### Calculated values of lattice parameter c, density of states near the Fermi level and mean nearest-neighbour distance for crystals of space group Imma that contain molybdenum

For 6 crystals of space group Imma that contain molybdenum, the lattice parameter c, density of states near the Fermi level and mean nearest-neighbour distance were calculated with PBEsol using the unnamed code. The results are given in the table below.

```
crystal	c (Å)	DOS within 0.2 eV of the Fermi level (states/eV per atom)	mean nearest-neighbour distance (Å)
AlCuMo	6.754	0.462	2.524
CoIrMo	6.798	1.315	2.514
VMoN	7.813	0.505	1.997
TiMoN	8.030	0.600	2.021
WMoN	8.147	0.500	2.101
WMo	8.892	0.525	2.720
```

Within this table, the lattice parameter c could not be predicted from the density of states near the Fermi level. The lattice parameter c was largest for WMo (8.892 Å) and smallest for AlCuMo (6.754 Å).